Below you will find bulk modulus, elastic constant C33, elastic constant C44 and formation energy of 16 crystals of space group R3m. The numbers come from PET-MAD-S 1.6 calculations run in UPET.

| crystal | bulk modulus (GPa) | C33 (GPa) | C44 (GPa) | formation energy (eV/atom) |
|---|---|---|---|---|
| ZrSi4GeN8 | 254 | 518.3 | 172.49 | -0.855 |
| TiTa3C3 | 238 | 433.1 | 112.60 | -0.795 |
| SiGe4SnN8 | 236 | 523.5 | 154.59 | -0.131 |
| TiMoN2 | 216 | 441.7 | 15.54 | -0.943 |
| ZrMoSiC | 188 | 337.9 | 106.64 | -0.457 |
| ZnRuP2 | 97 | 115.1 | 2.01 | -0.152 |
| Cd3Pt2Sn | 94 | 114.7 | 16.87 | -0.371 |
| Si4Ge5C | 87 | 192.5 | 49.38 | 0.252 |
| Sc2CS | 79 | 158.5 | 9.88 | -1.073 |
| ZnPtAs2 | 79 | 104.9 | 7.93 | -0.099 |
| BSbAsP | 60 | 78.5 | 7.13 | 0.025 |
| Mg2Cd2HgS5 | 58 | 94.3 | 14.73 | -1.041 |
| GaIn6Sb2As5 | 52 | 100.4 | 21.77 | -0.310 |
| Zr4SeS7 | 43 | 91.4 | 26.43 | -1.793 |
| Zn3Cd4Te6Se | 42 | 79.8 | 14.90 | -0.595 |
| NaAgBrCl | 34 | 47.9 | 12.68 | -1.297 |

Of all the crystals listed, SiGe4SnN8 has the highest elastic constant C33 (523.5 GPa) and NaAgBrCl the lowest (47.9 GPa). In most cases a higher elastic constant C33 goes along with a higher bulk modulus. Si4Ge5C and ZnRuP2 are a case where it does not hold. Si4Ge5C has 192.5 GPa for elastic constant C33 and ZnRuP2 has 115.1 GPa, yet the bulk modulus of Si4Ge5C is lower, at 87 GPa against 97 GPa. Likewise, Sc2CS has a higher elastic constant C33 than Cd3Pt2Sn (158.5 GPa against 114.7 GPa), but a bulk modulus that is lower (79 GPa against 94 GPa). If we split the table, the 3 crystals that contain nitrogen come to 494.5 GPa on average for elastic constant C33, and the remaining ones to 149.9 GPa.